Minimum direct gap and effective electron mass for a set of crystals that contain gallium

Listed below are 6 crystals that contain gallium. For each, the minimum direct gap and effective electron mass were obtained by calculation with PBE in CP2K 2026.2.

| crystal | structure | minimum direct gap (eV) | electron mass (mₑ) |
|---|---|---|---|
| Sc5GaN6 | Cm | 1.6 | 0.54 |
| Ga2P3H3O9 | P6_3/m | 5.1 | 0.80 |
| ZnGa2O4 | spinel | 2.5 | 0.22 |
| AlGaO3 | R3m | 2.8 | 0.28 |
| GaCd2CuS4 | I-42m | 0.4 | 0.09 |
| GaIn4P5 | Imm2 | 0.5 | 0.04 |

A larger effective electron mass goes, as a rule, with a larger minimum direct gap. A counterexample is provided by Sc5GaN6 and ZnGa2O4. The effective electron mass is 0.54 mₑ for Sc5GaN6 and 0.22 mₑ for ZnGa2O4, so that of Sc5GaN6 is larger. The minimum direct gap is 1.6 eV for Sc5GaN6 and 2.5 eV for ZnGa2O4, so that of Sc5GaN6 is smaller. With respect to the effective electron mass, the extremes are Ga2P3H3O9 at 0.80 mₑ and GaIn4P5 at 0.04 mₑ.